**Mean nearest-neighbour distance, formation energy and density across a set of crystals of three elements**

I ran PBE+D3(BJ) calculations in Quantum ESPRESSO 7.5 for 10 crystals of three elements, and the table gives the resulting mean nearest-neighbour distance, formation energy and density. The mean atomic mass did not need a calculation and simply followed from the chemical formula.

\begin{tabular}{lrrrrr}
\hline
crystal & structure & mean nearest-neighbour distance (Å) & mean atomic mass (u) & formation energy (eV/atom) & density (g/cm³) \\
\hline
CuSO3 & P2\_1/m & 1.64 & 28.72 & -0.55 & 3.942 \\
CdH2O2 & P-3m1 & 1.24 & 29.28 & -1.07 & 4.879 \\
SiPBr & Ima2 & 2.26 & 46.32 & -0.09 & 2.928 \\
ZnSnO2 & P4mm & 2.07 & 54.02 & -1.13 & 5.357 \\
SiPbP2 & R3m & 2.34 & 74.31 & 0.08 & 4.861 \\
CdAsTe3 & C2/m & 2.66 & 114.03 & 0.03 & 6.144 \\
LaIBr & P-3m1 & 3.11 & 115.24 & -1.83 & 5.334 \\
ZnCd2I6 & P-3m1 & 2.95 & 116.84 & -0.82 & 5.670 \\
Bi3SbTe6 & Pm & 3.07 & 151.43 & -0.20 & 7.625 \\
Bi2SbTe3 & P3m1 & 3.07 & 153.75 & -0.17 & 7.798 \\
\hline
\end{tabular}

There was a general tendency for a higher mean atomic mass to go with a larger mean nearest-neighbour distance. One exception was Bi3SbTe6: its mean atomic mass was higher than that of LaIBr (151.43 u against 115.24 u), yet its mean nearest-neighbour distance was smaller (3.07 Å against 3.11 Å). The smallest mean nearest-neighbour distance belonged to CdH2O2 (1.24 Å) and the largest mean nearest-neighbour distance to LaIBr (3.11 Å).